The table lists the effective hole mass and minimum direct gap of 10 crystals that contain magnesium, calculated with MS2 in GPAW 26.7.0. The geometry of each crystal was taken from a previous relaxation with PBE. Unlike the other columns, the mean atomic mass comes from the formula alone and was not calculated.

```
crystal      structure  hole mass (mₑ)  mean atomic mass (u)  minimum direct gap (eV)
Y2MgTe4          P-6m2           0.775                 101.8                      1.3
Mg3Zn2CdTe6       P3m1           0.382                  90.1                      1.4
Y2MgS4           P-6m2           2.095                  47.2                      2.3
Mg5HgTe4Se2       P3m1           0.275                  82.5                      1.0
MgZnCdSe3         P3m1           0.355                  73.2                      1.4
MgZnCdTe3         P3m1           0.269                  97.5                      1.2
Mg3Zn2CdS6        P3m1           0.672                  42.4                      2.3
MgCdSn2O6           R3           2.229                  47.0                      1.9
Mg3Zn2CdSe6       P3m1           0.506                  65.8                      1.6
MgZnCdS3          P3m1           0.509                  49.7                      2.1
```

No crystal in the table has an effective hole mass above that of MgCdSn2O6, which is 2.229 mₑ, and none has one below that of MgZnCdTe3, which is 0.269 mₑ. On the whole, the effective hole mass and the minimum direct gap rise together: where the effective hole mass is larger, the minimum direct gap is mostly larger too.

The trend does not hold for Y2MgTe4 and Mg3Zn2CdSe6. Although Y2MgTe4 has the larger effective hole mass, 0.775 mₑ compared with 0.506 mₑ, its minimum direct gap of 1.3 eV is smaller than that of Mg3Zn2CdSe6, 1.6 eV. The comparison of MgCdSn2O6 with Mg3Zn2CdS6 shows the same kind of departure. Although MgCdSn2O6 has a larger effective hole mass than Mg3Zn2CdS6 (2.229 mₑ versus 0.672 mₑ), its minimum direct gap is smaller, 1.9 eV as opposed to 2.3 eV. If we take only the 6 crystals that contain zinc, the mean effective hole mass is 0.449 mₑ. The crystals outside this group give a mean of 1.344 mₑ.

Whether every crystal here can be made is not something these calculations answer, and some exist only on paper.